# Density of states near the Fermi level and lattice parameter b for a set of crystals of space group Cm that contain platinum

Using PBEsol in the unnamed plane-wave code, we obtain the density of states near the Fermi level and lattice parameter b of 7 crystals of space group Cm that contain platinum. The table below lists the results.

```
crystal,DOS within 0.2 eV of the Fermi level (states/eV per atom),b (Å)
Pt2TeSe2S,0.3,3.780
Fe4CoNiPt2,0.9,3.694
TiNi2Pt2Mo,0.7,2.733
PtTeSe,0.4,3.910
CoCu5Pt,0.7,2.611
NiCu2Pt,0.9,2.648
Co2CuPt,1.1,2.610
```

In most cases, a crystal with a larger lattice parameter b has a lower density of states near the Fermi level. The tendency does not hold for Fe4CoNiPt2 and CoCu5Pt. With 3.694 Å against 2.611 Å, Fe4CoNiPt2 has the larger lattice parameter b, yet its density of states near the Fermi level is higher: 0.9 states/eV per atom against 0.7 states/eV per atom.